Below are 12 films that contain oxygen. For each, the electron affinity, band gap and ionisation energy were calculated with PBEsol, using GPAW 26.7.0. The structures used here come from an earlier relaxation with PBE.

```
crystal        crystal structure    film  electron affinity (eV)  band gap (eV)  ionisation energy (eV)
MgTaNbO6(100)             P4_2nm   4.8 Å                   5.191            2.9                     8.1
HfTiO4(010)               P2_1/m   3.6 Å                   4.056            3.8                     7.8
SiO2(10-10)               P3_121  15.9 Å                   4.977            2.5                     7.5
CaV2O6(110)                 C2/m  13.8 Å                   4.889            2.4                     7.3
TiSnO4(010)                 Cmmm  10.1 Å                   5.861            1.3                     7.2
GeO2(001)               P4_2/mnm   8.7 Å                   6.621            0.3                     6.9
Al2O3(11-20)                 R3m  10.6 Å                   3.494            3.3                     6.7
ZnBeO2(110)                I-42d   4.6 Å                   3.623            2.7                     6.3
ZrO2(100)               P4_2/nmc  21.7 Å                   2.433            3.5                     6.0
Ta2O5(010)                  Cmmm  19.7 Å                   4.976            0.7                     5.7
MgBeO2(11-20)               P3m1   7.6 Å                   1.979            3.4                     5.4
MgGeO3(0001)                 R-3   4.6 Å                   1.789            3.3                     5.1
```

Among these crystals, the electron affinity of GeO2(001) is largest, namely 6.621 eV. That of MgGeO3(0001) is smallest, namely 1.789 eV. Crystals with a larger band gap tend to have a smaller electron affinity. The rule is not strict. HfTiO4(010) is an exception. Its band gap is larger than that of MgGeO3(0001) (3.8 eV against 3.3 eV). Yet its electron affinity, 4.056 eV, is larger than that of MgGeO3(0001), 1.789 eV. On average, the electron affinity is 2.986 eV for the 3 crystals that contain magnesium, and 4.548 eV for the rest.